Table of band gap, density and volume per atom for crystals of space group Cm

The table lists the band gap, density and volume per atom of 14 crystals of space group Cm, calculated with r2SCAN in VASP. The mean atomic mass is derived from the formula alone.

```json
[
  {"crystal": "B3AsP2", "band gap (eV)": 1.25, "density (g/cm³)": 3.81, "volume per atom (Å³)": 12.292, "mean atomic mass (u)": 28.22},
  {"crystal": "Si11Ge", "band gap (eV)": 0.60, "density (g/cm³)": 2.60, "volume per atom (Å³)": 20.302, "mean atomic mass (u)": 31.80},
  {"crystal": "MgCu7O8", "band gap (eV)": 0.00, "density (g/cm³)": 5.50, "volume per atom (Å³)": 11.262, "mean atomic mass (u)": 37.32},
  {"crystal": "Al2In2BP5", "band gap (eV)": 1.04, "density (g/cm³)": 3.67, "volume per atom (Å³)": 20.300, "mean atomic mass (u)": 44.93},
  {"crystal": "MgZn2CdS4", "band gap (eV)": 2.53, "density (g/cm³)": 3.78, "volume per atom (Å³)": 21.702, "mean atomic mass (u)": 49.46},
  {"crystal": "Si6Ge3Sn2C", "band gap (eV)": 0.00, "density (g/cm³)": 4.18, "volume per atom (Å³)": 21.027, "mean atomic mass (u)": 52.99},
  {"crystal": "Si4Ge5Sn3C4", "band gap (eV)": 0.00, "density (g/cm³)": 5.51, "volume per atom (Å³)": 16.569, "mean atomic mass (u)": 54.98},
  {"crystal": "GaBAs2", "band gap (eV)": 0.50, "density (g/cm³)": 5.30, "volume per atom (Å³)": 18.040, "mean atomic mass (u)": 57.59},
  {"crystal": "ZrTiSnPb3O9", "band gap (eV)": 3.05, "density (g/cm³)": 8.26, "volume per atom (Å³)": 13.724, "mean atomic mass (u)": 68.23},
  {"crystal": "Si3Ge2Sn3", "band gap (eV)": 0.00, "density (g/cm³)": 4.67, "volume per atom (Å³)": 26.038, "mean atomic mass (u)": 73.21},
  {"crystal": "Ge5Sn3", "band gap (eV)": 0.00, "density (g/cm³)": 5.45, "volume per atom (Å³)": 27.393, "mean atomic mass (u)": 89.91},
  {"crystal": "Hf5PCN3", "band gap (eV)": 0.00, "density (g/cm³)": 12.55, "volume per atom (Å³)": 12.935, "mean atomic mass (u)": 97.75},
  {"crystal": "GaAuHg2Se3S", "band gap (eV)": 0.00, "density (g/cm³)": 7.47, "volume per atom (Å³)": 26.024, "mean atomic mass (u)": 117.11},
  {"crystal": "Si2GePb5", "band gap (eV)": 0.00, "density (g/cm³)": 7.27, "volume per atom (Å³)": 33.245, "mean atomic mass (u)": 145.60}
]
```

At 12.55 g/cm³, the density of Hf5PCN3 is the highest in the table. That of Si11Ge, at 2.60 g/cm³, is the lowest. The mean atomic mass and the density mostly rise together across the table. One exception is Si6Ge3Sn2C. It has a higher mean atomic mass than MgCu7O8, 52.99 u against 37.32 u, but a lower density, 4.18 g/cm³ against 5.50 g/cm³. Density equals the mean atomic mass divided by the volume per atom. For Si6Ge3Sn2C the volume per atom is 21.027 Å³, against 11.262 Å³ for MgCu7O8, which outweighs its heavier atoms and makes Si6Ge3Sn2C the less dense crystal. Likewise, Si3Ge2Sn3 does not follow the tendency relative to Si4Ge5Sn3C4. Its mean atomic mass is higher (73.21 u against 54.98 u), and its density is nevertheless lower (4.67 g/cm³ against 5.51 g/cm³). Si3Ge2Sn3 has heavier atoms than Si4Ge5Sn3C4 and is still less dense. This follows from its larger volume per atom, 26.038 Å³ against 16.569 Å³, with density being mean atomic mass over volume per atom.